### Worked example: minimum direct gaps of crystals that contain barium

In this example, 10 crystals that contain barium are compared. Their minimum direct gaps were calculated with PBE0, using VASP 6.6.1. A different method, PBE, had been used to relax the crystal structures before these calculations were made. The mean atomic mass is not calculated in the same way as the other columns. It is obtained from the formula alone.

| crystal | minimum direct gap (eV) | mean atomic mass (u) |
|---|---|---|
| Ba6SnPbO2 (Fm-3m) | 0.5 | 118.19 |
| CsBa2PCl2 (P-6m2) | 2.6 | 84.91 |
| RbBa2PCl2 (P-6m2) | 2.6 | 77.00 |
| KBa2PCl2 (P-6m2) | 2.7 | 69.27 |
| Ba2ScTaO6 (P4/mmm) | 3.3 | 59.66 |
| Ba3Ti2SnO9 (P4/mmm) | 4.1 | 51.36 |
| BaTiO3 (P4mm) | 4.5 | 46.64 |
| Ba2ZrTiO6 (P4mm) | 4.7 | 50.97 |
| Ba2ZrHfO6 (Fm-3m) | 5.6 | 64.04 |
| BaSrZrSnO6 (F-43m) | 6.4 | 53.09 |

When the crystals are compared in pairs, the one with the larger minimum direct gap usually has the lower mean atomic mass. An exception to this tendency is formed by Ba2ZrHfO6 and Ba3Ti2SnO9. The minimum direct gap of Ba2ZrHfO6 is larger (5.6 eV against 4.1 eV), yet its mean atomic mass (64.04 u) is higher than that of Ba3Ti2SnO9 (51.36 u). The largest minimum direct gap in the table is found for BaSrZrSnO6 (6.4 eV), and the smallest minimum direct gap for Ba6SnPbO2 (0.5 eV). If only the 3 crystals that contain zirconium are considered, a mean minimum direct gap of 5.6 eV is obtained, compared with 2.9 eV for the remaining crystals.